Calculated density of states near the Fermi level and work function for films with (100) faces that contain silicon

The table summarizes the density of states near the Fermi level and work function computed for 16 films with (100) faces that contain silicon, using the PBE method as implemented in SIESTA. The crystal structures were not relaxed in these calculations but taken from a prior relaxation with PBEsol.

```json
[
  {"crystal": "PdPtSiGe(100)", "crystal structure": "Pmn2_1", "film": "8.9 Å", "DOS within 0.2 eV of the Fermi level (states/eV per atom)": 0.42, "work function (eV)": 4.587},
  {"crystal": "TiPdSi2(100)", "crystal structure": "Pmn2_1", "film": "5.9 Å", "DOS within 0.2 eV of the Fermi level (states/eV per atom)": 0.64, "work function (eV)": 4.428},
  {"crystal": "LuOs2Si2(100)", "crystal structure": "I4/mmm", "film": "4.1 Å", "DOS within 0.2 eV of the Fermi level (states/eV per atom)": 0.98, "work function (eV)": 4.348},
  {"crystal": "ZrTiSi2(100)", "crystal structure": "Pmn2_1", "film": "3.7 Å", "DOS within 0.2 eV of the Fermi level (states/eV per atom)": 0.73, "work function (eV)": 3.779},
  {"crystal": "Co2NiSi6(100)", "crystal structure": "I4/mmm", "film": "5.6 Å", "DOS within 0.2 eV of the Fermi level (states/eV per atom)": 0.50, "work function (eV)": 4.756},
  {"crystal": "CoPdSiGe(100)", "crystal structure": "P2_1", "film": "9.4 Å", "DOS within 0.2 eV of the Fermi level (states/eV per atom)": 0.48, "work function (eV)": 4.464},
  {"crystal": "WSiGe(100)", "crystal structure": "I4mm", "film": "8.1 Å", "DOS within 0.2 eV of the Fermi level (states/eV per atom)": 0.54, "work function (eV)": 4.636},
  {"crystal": "TiSi2(100)", "crystal structure": "Fddd", "film": "7.1 Å", "DOS within 0.2 eV of the Fermi level (states/eV per atom)": 0.63, "work function (eV)": 3.691},
  {"crystal": "TaSiAs(100)", "crystal structure": "P4/nmm", "film": "3.5 Å", "DOS within 0.2 eV of the Fermi level (states/eV per atom)": 0.49, "work function (eV)": 4.751},
  {"crystal": "CoNiSi2(100)", "crystal structure": "P2_1", "film": "13.2 Å", "DOS within 0.2 eV of the Fermi level (states/eV per atom)": 0.35, "work function (eV)": 4.802},
  {"crystal": "NiSi(100)", "crystal structure": "Pnma", "film": "7.7 Å", "DOS within 0.2 eV of the Fermi level (states/eV per atom)": 0.55, "work function (eV)": 4.633},
  {"crystal": "Ti2CoIrSi4(100)", "crystal structure": "–", "film": "8 Å, Co at the surface", "DOS within 0.2 eV of the Fermi level (states/eV per atom)": 0.65, "work function (eV)": 4.472},
  {"crystal": "PdPtSi2(100)", "crystal structure": "Pmn2_1", "film": "7.1 Å", "DOS within 0.2 eV of the Fermi level (states/eV per atom)": 0.38, "work function (eV)": 4.676},
  {"crystal": "MoSiGe(100)", "crystal structure": "Pnma", "film": "6.2 Å", "DOS within 0.2 eV of the Fermi level (states/eV per atom)": 0.57, "work function (eV)": 4.736},
  {"crystal": "YMnSi(100)", "crystal structure": "P4/nmm", "film": "9.7 Å", "DOS within 0.2 eV of the Fermi level (states/eV per atom)": 0.81, "work function (eV)": 3.105},
  {"crystal": "CoNi2Si6(100)", "crystal structure": "I4/mmm", "film": "7.6 Å", "DOS within 0.2 eV of the Fermi level (states/eV per atom)": 0.28, "work function (eV)": 4.768}
]
```

Crystals with a larger work function tend to show a lower density of states near the Fermi level. One counterexample is found in MoSiGe(100), whose work function is larger than that of CoPdSiGe(100) (4.736 eV against 4.464 eV) while its density of states near the Fermi level is higher (0.57 states/eV per atom against 0.48 states/eV per atom).

A similar exception is presented by Co2NiSi6(100) and PdPtSiGe(100). For Co2NiSi6(100), a larger work function was calculated (4.756 eV, compared with 4.587 eV for PdPtSiGe(100)), but the density of states near the Fermi level obtained for Co2NiSi6(100) (0.50 states/eV per atom) is higher than that of PdPtSiGe(100), which amounts to 0.42 states/eV per atom. Although the work functions of MoSiGe(100) and CoNi2Si6(100) are almost equal, at 4.736 eV and 4.768 eV, their densities of states near the Fermi level differ markedly, at 0.57 states/eV per atom and 0.28 states/eV per atom. When the crystals are divided according to whether they contain nickel, mean work functions of 4.740 eV (for the 4 that do) and 4.306 eV (for the others) are obtained.